### Distance to the site's neighbours and change in volume per atom for point defects in crystals that contain tin

Here we collect 18 point defects in crystals that contain tin. For each one the table gives the distance to the site's neighbours and change in volume per atom, calculated with PBEsol using the unnamed plane-wave code.

| crystal | crystal structure | defect | mean distance to neighbours (Å) | change in volume (%) |
|---|---|---|---|---|
| Ca3SnO | Pm-3m | P-doped, cell of 40 atoms | 3.3439 | -1.2 |
| Ti5Sn3 | P6_3/mcm | Hf-doped, cell of 32 atoms | 3.2091 | 0.6 |
| NaSn2 | C2/m | Pb-doped, cell of 24 atoms | 3.0044 | 0.8 |
| AgSn2 | fluorite | In-doped, cell of 24 atoms | 2.8875 | -0.3 |
| ZnSnP2 | I-42d | 25% Br | 2.8636 | 3.4 |
| V3Sn | Pm-3n | 8.33% Mo | 2.8564 | 0.8 |
| MgAg2SnTe4 | I-42m | Zn-doped, cell of 40 atoms | 2.6707 | -0.9 |
| CdSnAs2 | I-42d | 12.5% In | 2.6688 | 1.1 |
| Ba3SnO | Pm-3m | N-doped, cell of 40 atoms | 2.6591 | 0.3 |
| ZnCuAgSnTe4 | I-4 | Ti-doped, cell of 32 atoms | 2.6322 | -1.4 |
| IrSnSe | P2_1/c | Al-doped, cell of 36 atoms | 2.6216 | -0.8 |
| Ge3Sn | P6_3mc | P-doped, cell of 32 atoms | 2.5283 | -0.2 |
| SrSnO3 | Imma | 4.17% P | 2.3753 | 3.8 |
| Si2Ge2SnC | P3m1 | As-doped, −2% biaxial strain in the (0001) plane, cell of 24 atoms | 2.3682 | 0.2 |
| Cu4SnP10 | R3m | 5% Ge | 2.3249 | 0.3 |
| Si4Sn | R3m | Co-doped, cell of 40 atoms | 2.2013 | -1.5 |
| Si3SnC4 | P3m1 | 8.33% In, −1.5% biaxial strain in the (0001) plane | 2.1180 | 1.4 |
| Ga4SiSnO10 | Amm2 | 3.33% N | 1.9264 | 1.0 |

The largest change in volume per atom in the table belongs to SrSnO3 with 4.17% P (3.8 %). The smallest change in volume per atom belongs to Co-doped Si4Sn (-1.5 %). We do not see any clear link between change in volume per atom and distance to the site's neighbours for these crystals. Crystals that contain silver (3 of them) have a mean change in volume per atom of -0.9 %, whereas the other crystals average 0.7 %.